Table 1 lists the mean nearest-neighbour distance and density of states near the Fermi level of 11 crystals of space group R3m, calculated at the PBE level with VASP 6.6.1.

```
crystal,mean nearest-neighbour distance (Å),DOS within 0.2 eV of the Fermi level (states/eV per atom)
TaVSiC,2.2271,0.91
CoNiSi2Bi2,2.4859,0.53
TaNb2WSi4,2.5282,0.51
CoNiSi2Sb2,2.4859,0.50
CoNiSi2As2,2.3859,0.46
Zn3GaAu3Sb,2.6778,0.32
Mg2Sn2As3,2.7468,0.32
Ge3SnPb4,2.7834,0.20
GaIn2BSb4,2.5982,0.11
AlIn3As2N2,2.2886,0.09
InBP2,2.1707,0.06
```

At 0.91 states/eV per atom, the density of states near the Fermi level of TaVSiC is the highest in the table. That of InBP2, 0.06 states/eV per atom, is the lowest. Within this set, the density of states near the Fermi level shows no evident dependence on the mean nearest-neighbour distance. For the 5 entries that contain silicon, the mean density of states near the Fermi level is 0.58 states/eV per atom, against 0.18 states/eV per atom for the others.